For 7 crystals of space group I4/mmm, the table gives the basal-plane product of resistivity and mean free path, volume per atom and c-axis Drude plasma energy. The calculations used r2SCAN as implemented in the unnamed code.

```json
[
  {"crystal": "TiAl4Cu", "basal-plane product of resistivity and mean free path (×10⁻¹⁶ Ω m²)": 12.98, "volume per atom (Å³)": 18.471, "c-axis Drude plasma energy (eV)": 5.253},
  {"crystal": "LaRu2P2", "basal-plane product of resistivity and mean free path (×10⁻¹⁶ Ω m²)": 18.64, "volume per atom (Å³)": 17.775, "c-axis Drude plasma energy (eV)": 5.166},
  {"crystal": "ZrV2C3", "basal-plane product of resistivity and mean free path (×10⁻¹⁶ Ω m²)": 8.85, "volume per atom (Å³)": 10.430, "c-axis Drude plasma energy (eV)": 5.131},
  {"crystal": "Sc2AlC2", "basal-plane product of resistivity and mean free path (×10⁻¹⁶ Ω m²)": 12.31, "volume per atom (Å³)": 13.763, "c-axis Drude plasma energy (eV)": 4.271},
  {"crystal": "Nb3CN2", "basal-plane product of resistivity and mean free path (×10⁻¹⁶ Ω m²)": 4.90, "volume per atom (Å³)": 10.968, "c-axis Drude plasma energy (eV)": 4.228},
  {"crystal": "MgPd3", "basal-plane product of resistivity and mean free path (×10⁻¹⁶ Ω m²)": 16.18, "volume per atom (Å³)": 15.235, "c-axis Drude plasma energy (eV)": 3.816},
  {"crystal": "ScCu3", "basal-plane product of resistivity and mean free path (×10⁻¹⁶ Ω m²)": 9.99, "volume per atom (Å³)": 13.876, "c-axis Drude plasma energy (eV)": 3.751}
]
```

Where the basal-plane product of resistivity and mean free path is larger, the volume per atom is usually larger too. An exception is LaRu2P2. Its basal-plane product of resistivity and mean free path is larger than that of TiAl4Cu (18.64 ×10⁻¹⁶ Ω m² against 12.98 ×10⁻¹⁶ Ω m²), but its volume per atom is smaller: 17.775 Å³ against 18.471 Å³.